Listed below are the density of states near the Fermi level, lattice parameter b and lattice parameter c of 9 crystals of space group Pnnm that contain germanium, as calculated with PBEsol using VASP.

| crystal | DOS within 0.2 eV of the Fermi level (states/eV per atom) | b (Å) | c (Å) |
|---|---|---|---|
| LiPtGe2 | 0.33 | 6.005 | 4.16 |
| ZnPtGe2 | 0.33 | 6.501 | 4.14 |
| CrGeTe2 | 0.28 | 7.176 | 4.04 |
| CuPtGe2 | 0.34 | 6.407 | 3.89 |
| AuPtGe2 | 0.38 | 6.672 | 3.86 |
| CuIrGe2 | 0.36 | 6.564 | 3.76 |
| NiCuGe2 | 0.38 | 6.393 | 3.64 |
| CoCuGe2 | 0.53 | 6.473 | 3.55 |
| PtGe2 | 0.35 | 6.220 | 2.91 |

Where the density of states near the Fermi level is higher, the lattice parameter c is mostly smaller. Counter to this tendency, the lattice parameter c of AuPtGe2 (3.86 Å) is larger than that of PtGe2 (2.91 Å), even though the density of states near the Fermi level of AuPtGe2 is higher (0.38 states/eV per atom vs 0.35 states/eV per atom). The density of states near the Fermi level is highest for CoCuGe2 (0.53 states/eV per atom) and lowest for CrGeTe2 (0.28 states/eV per atom).